## Calculated mean nearest-neighbour distance and formation energy of crystals that contain platinum

The table summarizes r2SCAN results from the unnamed code for the mean nearest-neighbour distance and formation energy of 10 crystals that contain platinum.

```
crystal      structure  mean nearest-neighbour distance (Å)  formation energy (eV/atom)
PtP2              Pa-3                               2.2565                      -0.795
ZrPtSi            Pnma                               2.5784                      -1.241
TaNbAl10Pt4       Cmmm                               2.6057                      -0.660
In6Pt           P4/mmm                               2.9195                      -0.184
VPt4              I4/m                               2.7154                      -0.389
Ni5Pt3Si7Ge         Pm                               2.3278                      -0.519
Hf4PdPt3Ge4      P-43m                               2.6477                      -0.996
Cs2PtC2          P-3m1                               2.2332                      -0.228
PtIrSi2         Pmn2_1                               2.3987                      -0.772
Co2PtRuSi8        Pmm2                               2.3213                      -0.391
```

The largest mean nearest-neighbour distance in the table belongs to In6Pt (2.9195 Å), and the smallest to Cs2PtC2 (2.2332 Å). No obvious connection between the formation energy and the mean nearest-neighbour distance emerges from these values.